The table holds calculated maximum atomic spin moment and maximum gap near the Fermi level for 6 gallium-doped crystals. All runs used mBJ in VASP. I used structures that had already been relaxed with PBE.

| crystal | crystal structure | defect | max. spin moment of an atom (μB) | max. gap near the Fermi level (eV) |
|---|---|---|---|---|
| MgNi2O4 | I4_1/a | Ga-doped, cell of 28 atoms | 1.264 | 1.639 |
| MgTe | wurtzite | Ga-doped, cell of 36 atoms | 0.255 | 1.732 |
| Hf2SiSnO8 | I-4m2 | Ga-doped, cell of 48 atoms | 0.191 | 4.740 |
| GeSn3O8 | Immm | Ga-doped, cell of 24 atoms | 0.180 | 1.954 |
| Si2PbN4 | I-42d | Ga-doped, cell of 28 atoms | 0.078 | 1.453 |
| SiGeSnN4 | Pm | Ga-doped, cell of 28 atoms | 0.258 | 2.258 |

Of all entries, Ga-doped MgNi2O4 shows the largest maximum atomic spin moment, 1.264 μB. At the other end is Ga-doped Si2PbN4, with 0.078 μB. The maximum atomic spin moment does not follow the maximum gap near the Fermi level in any clear way here.